## Crystals of three elements: reflectance at 589 nm and refractive index at 193 nm

We calculated reflectance at 589 nm and refractive index at 193 nm for 8 crystals of three elements. All values come from TPSS calculations carried out in VASP.

```
crystal         structure  reflectance at 589 nm (%)  refractive index at 193 nm
TiPbS3   cubic perovskite                         52                       0.802
TiPbSe3  cubic perovskite                         51                       1.108
SrNbO3               R-3c                         31                       1.565
CaNbO3               R-3c                          3                       1.646
Al2AsN                 Cm                         30                       1.948
GaInS3                 Cc                         22                       2.183
PbTiO3   cubic perovskite                         28                       2.476
Zr3HfO8             I-42m                         17                       2.700
```

The highest refractive index at 193 nm in the table belongs to Zr3HfO8 (2.700), the lowest to TiPbS3 (0.802). On the whole, refractive index at 193 nm and reflectance at 589 nm move in opposite directions here: where the refractive index at 193 nm is higher, the reflectance at 589 nm is mostly lower.

The comparison of PbTiO3 with CaNbO3 runs against the tendency: the refractive index at 193 nm of PbTiO3 is higher (2.476 against 1.646), whereas its reflectance at 589 nm is higher (28 % against 3 %). The 4 crystals that contain oxygen have a mean refractive index at 193 nm of 2.097, compared with 1.510 for the others.